# Minimum direct gap and effective hole mass of crystals of three elements

For 10 crystals of three elements, I calculated minimum direct gap and effective hole mass with PBE in VASP, and the table collects them. Before these runs, all structures were relaxed with PBE+D3(BJ).

```
crystal,structure,minimum direct gap (eV),hole mass (mₑ)
ZnPbSe2,R3m,0.76,0.40
Sn3Se5S,P3m1,0.80,0.57
Mo2TeSe3,Cm,1.07,1.05
NbSe2Br2,C2/m,0.71,1.67
Mo4Se7S,P3m1,1.02,1.05
GaInSe2,C2/m,0.84,0.26
MgCdCl4,C2/m,4.10,1.53
CdHgCl4,C2/m,2.56,1.30
W4SeS7,Pm,1.35,0.68
Ga4SeS3,P3m1,1.32,0.35
```

Comparing minimum direct gap with effective hole mass across the table, I don't see a clear pattern. NbSe2Br2 has the largest effective hole mass here (1.67 mₑ), and GaInSe2 the smallest (0.26 mₑ).